Using the unnamed code and PBEsol, I worked out the elastic constant C11 and elastic constant C12 of 11 crystals that contain calcium. The results are gathered in the table. The mean atomic mass is not a result of the calculations. I read it off the formula.

```
crystal                    C11 (GPa)  C12 (GPa)  mean atomic mass (u)
SrCa (CsCl type)                16.3      13.73                    64
CaLi (CsCl type)                24.3      13.40                    24
Ca6InAg (P-6m2)                 32.0      26.67                    58
Ca6SiSnN2 (Fm-3m)              103.1      38.36                    42
Ba2Ca3As2O2 (I4/mmm)           103.5      43.80                    64
SrCa2F6 (P-3m1)                126.4      55.61                    31
CaPd5Se (P4/mmm)               177.8     119.25                    93
Ca3MnO4 (P4/mmm)               218.0      70.82                    30
CaZnO2 (R-3m)                  225.1     121.24                    34
Ca2ScBiO6 (R-3)                254.3     110.27                    43
CaTiO3 (cubic perovskite)      367.0     101.66                    27
```

Crystals with a higher elastic constant C11 mostly turn out to have a higher elastic constant C12 as well. CaTiO3 and CaPd5Se break the pattern. With 367.0 GPa, CaTiO3 has the higher elastic constant C11 (against 177.8 GPa for CaPd5Se), while its elastic constant C12 of 101.66 GPa is lower than the 119.25 GPa of CaPd5Se. The 5 crystals that contain oxygen average 233.6 GPa in elastic constant C11. The remaining ones average 80.0 GPa.